## Fermi velocity, degree of spin polarisation near the Fermi level and net spin moment per atom of crystals that contain iron

Using VASP at the revTPSS level, the Fermi velocity, degree of spin polarisation near the Fermi level and net spin moment per atom were computed for 9 crystals that contain iron, and the table below reports them. A prior relaxation with PBEsol provided the crystal structures on which these calculations are based. No calculation is needed for the mean atomic mass, since it follows from the formula alone.

```
crystal           mean atomic mass (u)  mean Fermi velocity (×10⁵ m/s)  degree of spin polarisation (%)  net moment per atom (μB)
MnFe2Co (P4/mmm)                  56.4                           2.436                             23.7                      1.93
FeCoPt2 (P4/mmm)                 126.2                           4.825                             27.5                      1.41
FePd3 (R-3m)                      93.8                           3.876                             33.9                      0.98
FeCoNiPt (Pmmm)                   92.1                           4.363                             35.4                      1.41
Fe2CoPd (P4/mmm)                  69.3                           3.767                             56.8                      1.94
FeCo (Cmme)                       57.4                           3.227                             60.1                      2.15
FePd (R-3m)                       81.1                           3.986                             67.2                      1.59
FeNi3 (Cmmm)                      58.0                           3.060                             68.1                      1.18
FeCoNi (I4mm)                     57.8                           2.185                             72.3                      1.69
```

Comparing the columns shows that a higher mean atomic mass mostly accompanies a higher Fermi velocity, even if the pattern has exceptions. A counterexample appears with MnFe2Co and FeCoNi: with 2.436 ×10⁵ m/s against 2.185 ×10⁵ m/s, MnFe2Co has the higher Fermi velocity, and still its mean atomic mass is lower, at 56.4 u compared with 57.8 u.